Numerical experiment: formation energy and density of states near the Fermi level of crystals that contain ruthenium

PBEsol calculations in VASP 6.6.1 supplied the formation energy and density of states near the Fermi level of the 10 crystals that contain ruthenium in the following table. Mean atomic masses were obtained from the formulae rather than computed.

| crystal | structure | formation energy (eV/atom) | DOS within 0.2 eV of the Fermi level (states/eV per atom) | mean atomic mass (u) |
|---|---|---|---|---|
| TiNbAl2Ru | I4mm | -0.388 | 0.726 | 59 |
| CoNiRu | Imm2 | 0.103 | 1.248 | 73 |
| AlCoNiRu | F-43m | -0.154 | 1.018 | 61 |
| CoPdRuSi6 | Imm2 | -0.445 | 0.204 | 48 |
| HfNiRuSi2 | I-4m2 | -0.775 | 0.456 | 79 |
| Ir3RuSi3Ge | R3 | -0.511 | 0.553 | 104 |
| IrRu3 | Imm2 | -0.046 | 0.786 | 124 |
| Al6CoNiRu | Imm2 | -0.326 | 0.552 | 42 |
| VRu2N3 | P-6 | -0.047 | 0.889 | 49 |
| ZrRu2Si2 | I4/mmm | -0.810 | 0.435 | 70 |

The highest density of states near the Fermi level belongs to CoNiRu (1.248 states/eV per atom) and the lowest to CoPdRuSi6 (0.204 states/eV per atom). Sorting the table by density of states near the Fermi level shows the formation energy increasing for the most part. The tendency fails for AlCoNiRu relative to IrRu3: the density of states near the Fermi level is higher for AlCoNiRu (1.018 states/eV per atom, as against 0.786 states/eV per atom), whereas the formation energy is lower (-0.154 eV/atom, as against -0.046 eV/atom).